### Shear modulus and mean nearest-neighbour distance of crystals of space group Cm

Shear modulus and mean nearest-neighbour distance, calculated with PET-MAD-S 1.6 in UPET, for 13 crystals of space group Cm. Values are below.

| crystal | shear modulus (GPa) | mean nearest-neighbour distance (Å) |
|---|---|---|
| TaNb5Sb6 | 50.36 | 2.799 |
| GaIn2BiSb2 | 22.30 | 2.738 |
| Ge3Sn5Pb2 | 19.68 | 2.671 |
| ZnCd3Te2SeS | 16.87 | 2.545 |
| Si3Ge2Sn3 | 30.34 | 2.520 |
| MgZnHg6Se2S6 | 14.79 | 2.487 |
| Al5Sb2As2P | 35.66 | 2.479 |
| Be5HgTe6 | 31.21 | 2.476 |
| Zn3Cd2SeS4 | 24.81 | 2.389 |
| Ga3AsPN | 58.57 | 2.119 |
| Al2GaSbN2 | 68.72 | 2.047 |
| Nb3VN5 | 132.63 | 2.041 |
| Ga6SbN5 | 61.28 | 1.975 |

- Trend: larger mean nearest-neighbour distance, lower shear modulus. It holds for most rows, not all.
- TaNb5Sb6 is an exception with respect to MgZnHg6Se2S6. Its mean nearest-neighbour distance is larger (2.799 Å against 2.487 Å), but its shear modulus is higher (50.36 GPa against 14.79 GPa).
- Al2GaSbN2 and Nb3VN5 have nearly the same mean nearest-neighbour distance (2.047 Å and 2.041 Å). Their shear moduli differ clearly: 68.72 GPa and 132.63 GPa.